The following 9 crystals that contain tellurium were calculated with r2SCAN in GPAW 26.7.0, and the table gives their band gap and density. The mean atomic mass requires no calculation beyond the formula of each crystal.

| crystal | structure | band gap (eV) | mean atomic mass (u) | density (g/cm³) |
|---|---|---|---|---|
| Al4Cu4Te3SeS4 | P1 | 1.581 | 59.51 | 4.492 |
| Ge2SnTe2Se | Cm | 0.499 | 99.69 | 5.877 |
| Zn5TeC2 | P-62m | 0.191 | 59.82 | 6.028 |
| NbSbTe4 | Imma | 0.000 | 120.84 | 6.101 |
| Nb3Te4 | P6_3/m | 0.000 | 112.73 | 7.117 |
| CdCu2SnTeSe3 | Cm | 0.000 | 90.34 | 5.787 |
| SnBiSbTe4 | I-4m2 | 0.000 | 137.12 | 6.566 |
| Pd2Bi2TeSe | P2_1 | 0.000 | 139.56 | 9.589 |
| Li3TlTe2Se | P4/mmm | 0.000 | 79.91 | 4.612 |

The density ranges from 4.492 g/cm³ for Al4Cu4Te3SeS4 to 9.589 g/cm³ for Pd2Bi2TeSe. There is a tendency for the mean atomic mass to be higher in crystals whose density is higher, with some exceptions. Zn5TeC2 and CdCu2SnTeSe3 do not follow this tendency. Zn5TeC2 has the higher density (6.028 g/cm³ against 5.787 g/cm³), but its mean atomic mass (59.82 u) is lower than that of CdCu2SnTeSe3 (90.34 u). The lower density of CdCu2SnTeSe3 compared with Zn5TeC2 comes from the volume per atom: 25.9 Å³ for CdCu2SnTeSe3, 16.5 Å³ for Zn5TeC2. This more than offsets the heavier atoms of CdCu2SnTeSe3. The density of Zn5TeC2 (6.028 g/cm³) is close to that of NbSbTe4 (6.101 g/cm³), while their mean atomic masses differ markedly: 59.82 u against 120.84 u.